Calculated density and formation energy for crystals of space group R-3m that contain oxygen

Below are 11 crystals of space group R-3m that contain oxygen with their density and formation energy. Each value was calculated in MACE with MACE-MPA-0+D3(BJ).

```
crystal	density (g/cm³)	formation energy (eV/atom)
Zn3CdO4	7.2	-1.391
CaMgO2	3.5	-3.032
GaIn3Cd2O8	6.7	-1.700
ZrTiO4	5.5	-3.242
Sr2CuBrO2	4.4	-2.267
Ba2CaB2O6	4.6	-3.064
NaTlO2	7.9	-1.308
Mg2Pt3O8	8.3	-1.350
ZrSiO4	5.3	-2.688
Mg4Zn3O7	5.0	-2.332
Mg3Zn2O5	4.9	-2.374
```

The highest density belongs to Mg2Pt3O8 (8.3 g/cm³). The lowest density belongs to CaMgO2 (3.5 g/cm³). Sorting by formation energy roughly sorts by density too. Crystals with a higher formation energy mostly have a higher density. The trend does not hold for Sr2CuBrO2 and ZrTiO4. Formation energy: −2.267 eV/atom for Sr2CuBrO2, −3.242 eV/atom for ZrTiO4. Density: 4.4 g/cm³ for Sr2CuBrO2, 5.5 g/cm³ for ZrTiO4. So Sr2CuBrO2 has the higher formation energy, but its density is lower.